Results for crystals of space group P4/nmm that contain phosphorus: lattice parameter a and density

For each of 8 crystals of space group P4/nmm that contain phosphorus, the table gives lattice parameter a and density. Values are results of SevenNet-l3i5 calculations carried out with SevenNet 0.13.0.

| crystal | a (Å) | density (g/cm³) |
|---|---|---|
| In2PF | 3.93 | 5.3 |
| SrAlP | 4.27 | 3.0 |
| SrSnP | 4.40 | 4.5 |
| NaMnP | 3.76 | 3.6 |
| SrSbP | 4.43 | 4.6 |
| ZnPbPF | 3.95 | 7.4 |
| ZrNiP2 | 3.62 | 6.0 |
| ThNi2P2 | 4.11 | 9.0 |

Of the crystals listed, SrSbP has the largest lattice parameter a, at 4.43 Å, and ZrNiP2 the smallest, at 3.62 Å. Within this set, the density does not follow the lattice parameter a in any evident way. Splitting the table by whether the crystals contain strontium gives mean lattice parameters a of 4.37 Å for those 3 crystals and 3.87 Å for the others.